Point defects in crystals that contain silicon: density of states near the Fermi level and distance to the site's neighbours

The table below lists the density of states near the Fermi level and distance to the site's neighbours of 9 point defects in crystals that contain silicon, all calculated with PBEsol in VASP.

| crystal | crystal structure | defect | DOS within 0.4 eV of the Fermi level (states/eV per atom) | mean distance to neighbours (Å) |
|---|---|---|---|---|
| ZrCo2Si2 | I4/mmm | Mn-doped, cell of 25 atoms | 0.6 | 2.23 |
| TiTaSi2 | P-6m2 | 11.1% Zr | 0.5 | 2.84 |
| CoSi2 | I4/mmm | Al-doped, −0.8% biaxial strain in the (001) plane, cell of 24 atoms | 0.4 | 2.35 |
| SiGe3Sn4 | P3m1 | 25% In, +3% biaxial strain in the (0001) plane | 0.3 | 2.72 |
| NiPtSi | P-62m | As-doped, cell of 27 atoms | 0.2 | 2.55 |
| CoNi2Si6 | P-3m1 | As-doped, cell of 36 atoms | 0.2 | 2.57 |
| CoNiSi4 | R-3m | Ir-doped, cell of 24 atoms | 0.2 | 2.42 |
| PtSi | Pnma | 25% In | 0.2 | 2.76 |
| Si3Ge2SnC2 | R3m | 25% P | 0.2 | 2.29 |

TiTaSi2 with 11.1% Zr comes out with the largest distance to the site's neighbours in the table, 2.84 Å, whilst Mn-doped ZrCo2Si2 has the smallest distance to the site's neighbours, 2.23 Å. No clear trend links the density of states near the Fermi level to the distance to the site's neighbours in this set of results. Averaged over the 4 crystals that contain cobalt, the distance to the site's neighbours is 2.39 Å, compared with 2.63 Å for the rest.